The table below lists the minimum optical phonon frequency, formation energy, maximum zone-centre phonon frequency without LO shift and minimum direct gap of 14 crystals that contain tungsten, as calculated with PBEsol in VASP.

```
crystal	structure	min. optical phonon at Γ (cm⁻¹)	formation energy (eV/atom)	max. phonon at Γ, no LO shift (cm⁻¹)	minimum direct gap (eV)
Sr2CaWO6	Pmmn	-162.3	-2.841	855	2.9
Al6WO12	R-3	189.5	-2.831	880	3.2
HfWO5	Cm	58.0	-2.703	907	0.9
MgWO4	Cmcm	87.9	-2.430	975	4.7
Mg6WSO12	R-3	149.1	-2.369	854	3.0
BeWO4	F-43m	32.8	-2.364	1076	4.9
Mg6WSeO12	R-3	131.3	-2.334	842	3.0
Li2WO4	spinel	95.2	-2.270	925	4.7
Na2WO4	spinel	90.0	-2.173	927	4.9
W3MoO12	P4/mmm	-391.3	-2.128	1020	0.2
WMoO6	P4/nmm	-452.9	-2.102	1044	0.1
WMoO6	Pmm2	-290.4	-2.100	959	0.6
ZnWO4	P2/c	91.0	-1.999	879	2.8
WTeO6	P4/mmm	-119.1	-1.492	995	1.2
```

The two properties tend to move in opposite directions: where the minimum optical phonon frequency is higher, the maximum zone-centre phonon frequency without LO shift is usually lower. The comparison between Na2WO4 and Sr2CaWO6 departs from this pattern, since Na2WO4 has the higher minimum optical phonon frequency, 90.0 cm⁻¹ against -162.3 cm⁻¹, while its maximum zone-centre phonon frequency without LO shift is higher, 927 cm⁻¹ against 855 cm⁻¹. A negative value among the phonon frequencies below marks an imaginary mode, which tells us that the crystal is not stable in this form.